Here are the density and mean nearest-neighbour distance I calculated for 6 crystals of space group I4_1/amd that contain silicon, using SevenNet-l3i5 as implemented in SevenNet.

```
crystal,density (g/cm³),mean nearest-neighbour distance (Å)
SrSi2,3.48,2.611
Si,3.04,2.494
CoNiSi4,4.91,2.323
SiO2,3.77,1.772
CeSiO4,4.93,1.761
SiGeO4,4.80,1.686
```

The largest mean nearest-neighbour distance belongs to SrSi2 and the smallest mean nearest-neighbour distance belongs to SiGeO4, with values of 2.611 Å and 1.686 Å. The density tends to move opposite to the mean nearest-neighbour distance, in the sense that crystals whose mean nearest-neighbour distance is larger mostly have a lower density. An example that does not follow the pattern is SrSi2, whose mean nearest-neighbour distance of 2.611 Å exceeds the 2.494 Å of Si, while the density of SrSi2 (3.48 g/cm³) is higher than that of Si (3.04 g/cm³).